# Crystals that contain zinc, computed elastic constant C12, elastic constant C44, Young's modulus and elastic constant C13

10 crystals that contain zinc are listed below with their elastic constant C12, elastic constant C44, Young's modulus and elastic constant C13. All values were calculated with PBE+D3 in CP2K.

```
crystal            C12 (GPa)  C44 (GPa)  Young's modulus (GPa)  C13 (GPa)
ZnSnBr6 (R3)            17.9          6                   24.7        6.1
ZnCdTe2 (P3m1)          33.6         13                   43.4       26.9
Sr2Zn4InTl (R-3m)       25.1         14                   37.9       26.3
ZnCdSe2 (P3m1)          43.7         15                   50.7       36.8
CdZnS2 (P3m1)           50.7         19                   60.9       46.0
ZnHg2Te3 (I-4m2)        25.1         20                   38.9       37.1
ZnIn2S4 (I-4)           36.5         30                   54.2       31.1
ZnO (wurtzite)         111.0         33                  102.8       92.7
ZnSiN2 (R3m)           107.2         73                  225.6       83.6
ZnSnN2 (P-4m2)          47.5         93                  168.6       99.7
```

Where the elastic constant C12 is higher, the Young's modulus is usually higher too. Compare ZnCdSe2 and ZnIn2S4: elastic constant C12 43.7 GPa against 36.5 GPa, Young's modulus 50.7 GPa against 54.2 GPa. Despite the higher elastic constant C12, ZnCdSe2 has the lower Young's modulus. Range of the Young's modulus: from 24.7 GPa for ZnSnBr6 to 225.6 GPa for ZnSiN2.